## Volume per atom and density for crystals of space group Pnma

The table below lists the volume per atom and density of 13 crystals of space group Pnma, calculated with SevenNet-0 in SevenNet 0.13.0.

| crystal | volume per atom (Å³) | density (g/cm³) |
|---|---|---|
| ThPd | 24.65 | 11.399 |
| ThTe2 | 31.28 | 8.621 |
| ThSe2 | 25.75 | 8.383 |
| NbMnP | 13.24 | 7.478 |
| ThS2 | 22.62 | 7.248 |
| LaGaO3 | 12.24 | 6.964 |
| ZnIn2O4 | 13.49 | 6.314 |
| ZrP2 | 16.86 | 5.030 |
| HfSO5 | 16.02 | 4.303 |
| SrCO3 | 13.50 | 3.631 |
| LiMnPO4 | 11.19 | 3.325 |
| TiSO5 | 14.15 | 2.680 |
| CaH2 | 11.92 | 1.954 |

The density and the volume per atom broadly rise together. Crystals with a higher density mostly also have a larger volume per atom. Compare NbMnP with ZrP2. The density is 7.478 g/cm³ for NbMnP and 5.030 g/cm³ for ZrP2, so it is higher for NbMnP, yet the volume per atom of NbMnP, 13.24 Å³, is smaller than the 16.86 Å³ of ZrP2. A comparison of LaGaO3 with TiSO5 also runs against the trend. With 6.964 g/cm³ against 2.680 g/cm³, LaGaO3 has the higher density, but its volume per atom of 12.24 Å³ is smaller than that of TiSO5, which is 14.15 Å³. The density of a crystal is its mean atomic mass over its volume per atom. If these are expressed in u and Å³, the quotient times 1.6605 yields g/cm³. LiMnPO4 shows the smallest volume per atom (11.19 Å³), and ThTe2 the largest (31.28 Å³). Along ThS2 22.62 Å³, ThSe2 25.75 Å³, ThTe2 31.28 Å³, where a single element moves down its group, each step gives a larger volume per atom.